Maximum gap near the Fermi level, change in volume per atom and distance to the site's neighbours of point defects in crystals that contain magnesium

The table lists the maximum gap near the Fermi level, change in volume per atom and distance to the site's neighbours of 7 point defects in crystals that contain magnesium. All values were calculated with PBEsol in VASP 6.6.1.

```
crystal   crystal structure                                             defect  max. gap near the Fermi level (eV)  change in volume (%)  mean distance to neighbours (Å)
BaMg2Bi2              P-3m1                                             25% Sn                                0.25                -0.595                            2.939
MgMnO2                 C2/m                         Fe-doped, cell of 32 atoms                                0.41                -0.622                            2.170
MgTe                 I4/mmm  6.25% Sb, +1.5% biaxial strain in the (001) plane                                0.47                 0.565                            3.019
CaMg2Sb2              P-3m1                                             25% Ge                                0.48                -3.815                            2.902
Mg3Zn5O8               P3m1                         Ga-doped, cell of 48 atoms                                0.87                 0.543                            1.895
Mg2Zn3O5                 Cm                         Ga-doped, cell of 30 atoms                                1.45                 0.879                            1.890
Mg2P2O7                C2/m                                           16.7% Ge                                4.99                 2.721                            1.746
```

Among these crystals, the distance to the site's neighbours of MgTe with 6.25% Sb is largest, at 3.019 Å. The distance to the site's neighbours of Mg2P2O7 with 16.7% Ge is smallest, at 1.746 Å. The table shows a trend. Where the distance to the site's neighbours is larger, the maximum gap near the Fermi level is mostly smaller.

Compare MgTe with 6.25% Sb and BaMg2Bi2 with 25% Sn. MgTe with 6.25% Sb has the larger distance to the site's neighbours, 3.019 Å against 2.939 Å. But its maximum gap near the Fermi level is larger, 0.47 eV against 0.25 eV. For the 4 crystals that contain oxygen, the distance to the site's neighbours averages 1.925 Å. For the remaining crystals it averages 2.953 Å.